# Crystals of space group C2/m that contain carbon, mean nearest-neighbour distance, formation energy and density

Listed below are the mean nearest-neighbour distance, formation energy and density of 12 crystals of space group C2/m that contain carbon, as calculated with PBE in CP2K. The column with the mean atomic mass needs no calculation, since the formula alone determines it.

| crystal | mean nearest-neighbour distance (Å) | mean atomic mass (u) | formation energy (eV/atom) | density (g/cm³) |
|---|---|---|---|---|
| W6C5 | 2.149 | 106 | 0.037 | 16.0 |
| Y2Re4Si2BC | 2.229 | 100 | -0.470 | 10.4 |
| HfTa2C3 | 2.240 | 96 | -0.873 | 14.0 |
| TaNb2C3 | 2.229 | 67 | -0.644 | 9.9 |
| Ta2Nb5C7 | 2.225 | 65 | -0.643 | 9.7 |
| HfV2C3 | 2.118 | 53 | -0.614 | 8.7 |
| HfTi2C3 | 2.194 | 52 | -0.927 | 7.9 |
| Lu2C2O7 | 1.537 | 44 | -2.079 | 6.9 |
| SnCO4 | 1.536 | 32 | -0.878 | 3.9 |
| GeSiC2 | 1.793 | 31 | 0.708 | 4.5 |
| Ti7C2N5 | 2.115 | 31 | -1.580 | 5.2 |
| Ti3CN2 | 2.125 | 31 | -1.532 | 5.2 |

In most cases, the crystal with the higher density also has the larger mean nearest-neighbour distance. W6C5 and TaNb2C3 go against this tendency. With a density of 16.0 g/cm³, W6C5 is above TaNb2C3 (9.9 g/cm³), while the mean nearest-neighbour distance of W6C5, 2.149 Å, is smaller than that of TaNb2C3, 2.229 Å. The mean nearest-neighbour distance is largest for HfTa2C3 (2.240 Å) and smallest for SnCO4 (1.536 Å).